The table lists the mean nearest-neighbour distance and surface energy of 16 films with (110) faces. All values were calculated with SevenNet-l3i5 in SevenNet 0.13.0.

```
crystal       crystal structure    film  mean nearest-neighbour distance (Å)  surface energy (J/m²)
YAsO4(110)             I4_1/amd   7.5 Å                                 1.82                  0.785
ZrAlCu2(110)            Heusler   6.6 Å                                 2.64                  1.552
CrAlMo(110)                I4mm   6.5 Å                                 2.54                  1.923
Li2O(110)          antifluorite   4.9 Å                                 1.96                  0.929
ScAlN2(110)              P4/mmm  17.2 Å                                 2.12                  0.826
GaN(110)            zinc blende   9.5 Å                                 1.92                  1.661
NiPt(110)                P4/mmm   5.8 Å                                 2.63                  1.952
Th3B2C3(110)               P2/m  13.0 Å                                 2.02                  0.871
ScCu(110)             CsCl type   9.2 Å                                 2.65                  0.886
MnAlCo2(110)            Heusler   9.9 Å                                 2.43                  2.029
NiRu(110)                P4/mmm  12.8 Å                                 2.58                  2.246
WSi2(110)                I4/mmm   4.5 Å                                 2.62                  1.349
AlFe(110)             CsCl type   6.1 Å                                 2.45                  1.732
AlCoCu(110)        half-Heusler   5.9 Å                                 2.34                  1.304
Li2SiO3(110)             Cmc2_1   9.3 Å                                 1.72                  0.911
InAs(110)           zinc blende   8.6 Å                                 2.67                  0.415
```

The table showed no evident trend linking the mean nearest-neighbour distance to the surface energy. The largest mean nearest-neighbour distance in the table belonged to InAs(110) (2.67 Å), the smallest to Li2SiO3(110) (1.72 Å).